For 14 crystals that contain lead, we collect here the density, volume per atom and density of states near the Fermi level as calculated with PBE using Quantum ESPRESSO 7.5.

```
crystal      structure  density (g/cm³)  volume per atom (Å³)  DOS within 0.2 eV of the Fermi level (states/eV per atom)
SiPb3              R3m              7.2                  37.3                                                      0.298
GePb       zinc blende              7.0                  33.4                                                      0.196
Ge5SnPb4         I-4m2              6.6                  32.9                                                      0.195
Ge3SnPb2         I-4m2              6.4                  32.4                                                      0.160
Ge2SnPb           P3m1              6.2                  31.7                                                      0.112
Pb4As           I4/mmm             10.1                  29.8                                                      0.496
ZnPb2TeS2         I4mm              6.4                  29.1                                                      0.200
GaPb         NiAs type              8.3                  27.6                                                      0.416
SiGe2Pb           P3m1              5.8                  27.3                                                      0.150
MgPb              C2/m              7.2                  26.7                                                      0.448
GePb2C           P-4m2              8.0                  26.0                                                      0.347
CaMn2Pb2        I4/mmm              7.3                  25.5                                                      0.777
Mg5Pb              R32              3.8                  24.0                                                      0.435
Ni6PbSb         P4/mmm             10.5                  13.4                                                      0.575
```

Among these crystals, Ni6PbSb has the highest density at 10.5 g/cm³, while Mg5Pb has the lowest at 3.8 g/cm³. Broadly, crystals with a higher density also tend to have a higher density of states near the Fermi level. Still, there are departures from the trend, such as GePb and Mg5Pb. Here GePb has the higher density, at 7.0 g/cm³ against 3.8 g/cm³, while its density of states near the Fermi level is lower, at 0.196 states/eV per atom against 0.435 states/eV per atom. SiPb3 and CaMn2Pb2 have nearly the same density (7.2 g/cm³ and 7.3 g/cm³), yet their density of states near the Fermi level values differ clearly, at 0.298 states/eV per atom and 0.777 states/eV per atom.